Crystals that contain tungsten, calculated volume per atom, density and formation energy

For 14 crystals that contain tungsten we have calculated the volume per atom, density and formation energy with SCAN, and the runs were done in VASP 6.6.1. The results are tabulated below. Unlike the other columns, the mean atomic mass is not a computed quantity but follows from the formula.

```
crystal	structure	volume per atom (Å³)	density (g/cm³)	formation energy (eV/atom)	mean atomic mass (u)
BeWO4	F-43m	19.839	3.58	-2.50	43
TaW4	R-3m	15.812	19.25	-0.08	183
WMo	Cmmm	15.641	14.85	-0.01	140
TiWSi2	P-6m2	14.671	8.15	-0.23	72
ZrWC	P3m1	14.275	11.13	-0.36	96
WP	WC type	14.271	12.50	-0.33	107
WO3	P-42_1m	13.928	6.91	-2.29	58
Zr3Al2W3C4	P3m1	13.596	9.44	-0.45	77
WSi2	I4/mmm	13.273	10.01	-0.28	80
W2SiC	Pmm2	12.921	13.10	0.21	102
WMoO6	C2/m	12.862	6.06	-2.13	47
Hf2WMoO10	Pm	12.698	7.44	-2.78	57
VWC2	P-4m2	12.018	8.94	0.27	65
RuWO4	Cmmm	10.824	8.92	-1.69	58
```

The highest formation energy in the table belongs to VWC2 (0.27 eV/atom), and the lowest to Hf2WMoO10 (−2.78 eV/atom). By and large, the density rises with the formation energy. Crystals whose formation energy is higher tend to have a density that is higher. It does not hold for VWC2 against WP: formation energy 0.27 eV/atom against −0.33 eV/atom, but density 8.94 g/cm³ against 12.50 g/cm³, so the density of VWC2 is lower. The same happens with TiWSi2 and ZrWC. With −0.23 eV/atom for TiWSi2 against −0.36 eV/atom for ZrWC, TiWSi2 has the higher formation energy, and still its density (8.15 g/cm³) is lower than that of ZrWC (11.13 g/cm³). Of the crystals listed, 5 contain oxygen. Their mean formation energy is −2.28 eV/atom, whilst the others come to −0.14 eV/atom.